## Crystals that contain antimony: maximum zone-centre phonon frequency without LO shift, mean nearest-neighbour distance, formation energy and minimum optical phonon frequency

Calculated maximum zone-centre phonon frequency without LO shift, mean nearest-neighbour distance, formation energy and minimum optical phonon frequency are given for 8 crystals that contain antimony, using PBEsol as implemented in CP2K 2026.2.

```
crystal    structure  max. phonon at Γ, no LO shift (cm⁻¹)  mean nearest-neighbour distance (Å)  formation energy (eV/atom)  min. optical phonon at Γ (cm⁻¹)
AlGaInSb3       P3m1                                   302                                2.704                       −0.06                             32.6
CsSbP2         Fd-3m                                   344                                3.069                        0.52                           −140.4
KSbP2          Fd-3m                                   345                                3.066                        0.67                           −145.0
Pb2SbI          P3m1                                   116                                3.185                       −0.28                             50.1
GaIn2Sb2P      I-4m2                                   283                                2.639                       −0.09                            −72.1
AlSbAs2       Pmn2_1                                   374                                2.532                       −0.08                             38.9
RbSbP2         Fd-3m                                   344                                3.068                        0.61                           −142.3
GaB2SbAs2      I-4m2                                   608                                2.228                        0.19                            −56.2
```

Formation energies range from −0.28 eV/atom for Pb2SbI to 0.67 eV/atom for KSbP2. A higher formation energy mostly goes with a lower minimum optical phonon frequency, though not in every case. For AlGaInSb3 and GaIn2Sb2P, the trend is reversed: −0.06 eV/atom against −0.09 eV/atom in formation energy, but 32.6 cm⁻¹ against −72.1 cm⁻¹ in minimum optical phonon frequency, so the minimum optical phonon frequency of AlGaInSb3 is higher. The 4 crystals that contain phosphorus have a mean formation energy of 0.43 eV/atom, the others −0.06 eV/atom. Replacing one element by its heavier group neighbour lowers formation energy each time: KSbP2 0.67 eV/atom, RbSbP2 0.61 eV/atom, CsSbP2 0.52 eV/atom.

Negative entries in the phonon frequency table denote imaginary frequencies, indicating that the structure is not stable in this form.